Density and mean nearest-neighbour distance of crystals of space group Pnma that contain oxygen

The data set covers 15 crystals of space group Pnma that contain oxygen. For each of them the table gives the density and mean nearest-neighbour distance, calculated with PET-OMat-S in UPET 0.3.1.

| crystal | density (g/cm³) | mean nearest-neighbour distance (Å) |
|---|---|---|
| ThO2 | 10.50 | 2.3359 |
| LaLuO3 | 8.18 | 2.2403 |
| SrHgO2 | 8.07 | 2.3172 |
| BiBrO | 7.28 | 2.4857 |
| Ba2WO5 | 6.94 | 2.1291 |
| SrRuO3 | 6.32 | 2.1057 |
| SrSnO3 | 6.13 | 2.1791 |
| YCrO3 | 5.51 | 2.0628 |
| NaSbO3 | 5.42 | 2.0708 |
| SrMgO2 | 4.38 | 2.1813 |
| CaZrO3 | 4.21 | 2.1249 |
| LiFeAsO4 | 4.10 | 1.8410 |
| MgSiO3 | 3.97 | 1.8527 |
| SrCO3 | 3.63 | 1.5574 |
| LiMnPO4 | 3.34 | 1.7223 |

Crystals with a larger mean nearest-neighbour distance mostly have a higher density as well. Against this tendency, the density of SrMgO2 (4.38 g/cm³) is lower than that of SrRuO3 (6.32 g/cm³), although SrMgO2 has a larger mean nearest-neighbour distance (2.1813 Å against 2.1057 Å). I see the same kind of exception for CaZrO3 and YCrO3. With 2.1249 Å, CaZrO3 has a larger mean nearest-neighbour distance than YCrO3 with 2.0628 Å, but its density of 4.21 g/cm³ is lower than the 5.51 g/cm³ of YCrO3.